## The electron affinity, mean nearest-neighbour distance, surface energy and band gap of films with (010) faces

Using PBEsol in VASP, we obtain the electron affinity, mean nearest-neighbour distance, surface energy and band gap of 14 films with (010) faces. The table below lists the results.

<table>
<tr><th>crystal</th><th>crystal structure</th><th>film</th><th>electron affinity (eV)</th><th>mean nearest-neighbour distance (Å)</th><th>surface energy (J/m²)</th><th>band gap (eV)</th></tr>
<tr><td>Sc2AlIn3N6(010)</td><td>C2/m</td><td>14.4 Å</td><td>3.5</td><td>2.15</td><td>1.95</td><td>0.414</td></tr>
<tr><td>Ga4Sb2AsP(010)</td><td>Cm</td><td>10.3 Å</td><td>4.2</td><td>2.44</td><td>0.59</td><td>0.597</td></tr>
<tr><td>GeSnO4(010)</td><td>Cmmm</td><td>16.4 Å</td><td>6.5</td><td>1.93</td><td>1.16</td><td>0.851</td></tr>
<tr><td>Pb4Te2SeS(010)</td><td>C2/m</td><td>8.8 Å</td><td>3.8</td><td>2.86</td><td>0.34</td><td>0.953</td></tr>
<tr><td>HfSiO4(010)</td><td>Cmmm</td><td>16.3 Å</td><td>5.7</td><td>1.85</td><td>1.42</td><td>1.351</td></tr>
<tr><td>Bi2Sb2Te3S3(010)</td><td>Cm</td><td>4.1 Å</td><td>3.6</td><td>2.58</td><td>0.24</td><td>1.444</td></tr>
<tr><td>Ga3In2As5(010)</td><td>Cm</td><td>4.1 Å</td><td>3.7</td><td>2.44</td><td>0.50</td><td>1.493</td></tr>
<tr><td>CsInSe3(010)</td><td>P2_1/c</td><td>11.8 Å</td><td>3.1</td><td>2.71</td><td>0.12</td><td>1.605</td></tr>
<tr><td>AlGaS3(010)</td><td>Cc</td><td>9.6 Å</td><td>4.3</td><td>2.23</td><td>0.50</td><td>2.070</td></tr>
<tr><td>LaYO3(010)</td><td>P2_1/m</td><td>5.6 Å</td><td>1.3</td><td>2.19</td><td>1.27</td><td>2.546</td></tr>
<tr><td>Zn5SeS4(010)</td><td>Cm</td><td>3.8 Å</td><td>3.3</td><td>2.25</td><td>0.40</td><td>2.761</td></tr>
<tr><td>HfTiO4(010)</td><td>P2_1/m</td><td>5.8 Å</td><td>3.5</td><td>1.85</td><td>0.43</td><td>4.106</td></tr>
<tr><td>Cs2BrClO6(010)</td><td>Cm</td><td>6.4 Å</td><td>2.0</td><td>1.88</td><td>0.15</td><td>4.421</td></tr>
<tr><td>K4NaCl5(010)</td><td>Immm</td><td>12.3 Å</td><td>1.3</td><td>3.00</td><td>0.12</td><td>4.933</td></tr>
</table>

Crystals with a larger band gap tend to have a smaller electron affinity, though the relation is not strict. An exception is AlGaS3(010): its band gap of 2.070 eV is larger than that of Sc2AlIn3N6(010) (0.414 eV), while its electron affinity of 4.3 eV is larger than that of Sc2AlIn3N6(010) (3.5 eV).